**Crystals of space group Cm: minimum direct gaps**

We report the minimum direct gaps of 12 crystals of space group Cm. The values were obtained from HSE03 calculations in the unnamed code. The calculations used structures that had previously been relaxed with PBEsol. The mean atomic mass follows from the formula alone and does not come from the calculations.

\begin{tabular}{lrr}
\hline
crystal & mean atomic mass (u) & minimum direct gap (eV) \\
\hline
Sc3AlBN5 & 24.27 & 2.100 \\
Sc2TiSiO7 & 25.26 & 5.732 \\
Sc2SiGeO7 & 27.51 & 6.404 \\
Sc3AlGaN5 & 30.16 & 2.362 \\
NbVO5 & 31.98 & 3.237 \\
Ga2SiGeO7 & 32.01 & 4.757 \\
MgZnCdO3 & 41.68 & 2.191 \\
HfSiC2 & 57.65 & 1.418 \\
ZnCdHg4S6 & 97.71 & 0.896 \\
ZnCdHg4Se6 & 121.16 & 0.313 \\
ZnCdHg4Te6 & 145.48 & 0.430 \\
Pb2Bi2Te5 & 163.37 & 0.364 \\
\hline
\end{tabular}

Across the table, the minimum direct gap spans from 0.313 eV for ZnCdHg4Se6 up to 6.404 eV for Sc2SiGeO7. A higher mean atomic mass generally goes with a smaller minimum direct gap, although not in every case. Ga2SiGeO7 and Sc3AlBN5 run against this tendency. Ga2SiGeO7 has the higher mean atomic mass of the two (32.01 u against 24.27 u), yet its minimum direct gap is larger (4.757 eV against 2.100 eV). The mean minimum direct gap is 4.464 eV among the 5 crystals that contain oxygen and 1.126 eV among the others. The series ZnCdHg4S6 0.896 eV, ZnCdHg4Se6 0.313 eV, ZnCdHg4Te6 0.430 eV replaces one element by the next one down its group. The minimum direct gap does not follow this order in a single direction. These calculations do not establish that every crystal considered here can be made. Some are known only on paper.